This table collects PET-MAD-S 1.6 results for the surface energy and mean nearest-neighbour distance of 16 films with (100) faces that contain oxygen. I performed the calculations with UPET 0.3.1.

| crystal | crystal structure | film | surface energy (J/m²) | mean nearest-neighbour distance (Å) |
|---|---|---|---|---|
| SrZrO3(100) | Pnma | 11.6 Å | 1.36 | 2.11 |
| TaVO5(100) | Pmn2_1 | 3.8 Å | 0.56 | 1.75 |
| GeO2(100) | rutile | 11.1 Å | 1.16 | 1.85 |
| Ga2O3(100) | C2/m | 11.9 Å | 0.65 | 1.86 |
| HfWO4(100) | Pmn2_1 | 6.1 Å | 1.22 | 1.92 |
| GaInO3(100) | C2/m | 19.1 Å | 0.57 | 1.90 |
| HfO2(100) | P4_2/nmc | 10.8 Å | 1.29 | 2.03 |
| MgSiO3(100) | Pnma | 7.4 Å | 1.59 | 1.77 |
| ThSO(100) | P4/nmm | 9.8 Å | 1.18 | 2.51 |
| SiO2(100) | P4_12_12 | 7.5 Å | 0.62 | 1.61 |
| Sr2PdO3(100) | Immm | 5.4 Å | 1.66 | 2.12 |
| AlGaO3(100) | C2/m | 17.5 Å | 0.84 | 1.84 |
| KLaTiO4(100) | P4/nmm | 7.6 Å | 0.89 | 2.10 |
| SiGeO4(100) | Pmn2_1 | 4.2 Å | 2.40 | 1.68 |
| NbWO4(100) | Cmmm | 6.9 Å | 1.82 | 1.94 |
| RbNaLi2O2(100) | Pmn2_1 | 3.4 Å | 0.50 | 2.02 |

In these data, knowing the surface energy of a crystal says little about its mean nearest-neighbour distance. GeO2(100) and ThSO(100) have nearly the same surface energy (1.16 J/m² and 1.18 J/m²) but clearly different mean nearest-neighbour distances (1.85 Å and 2.51 Å).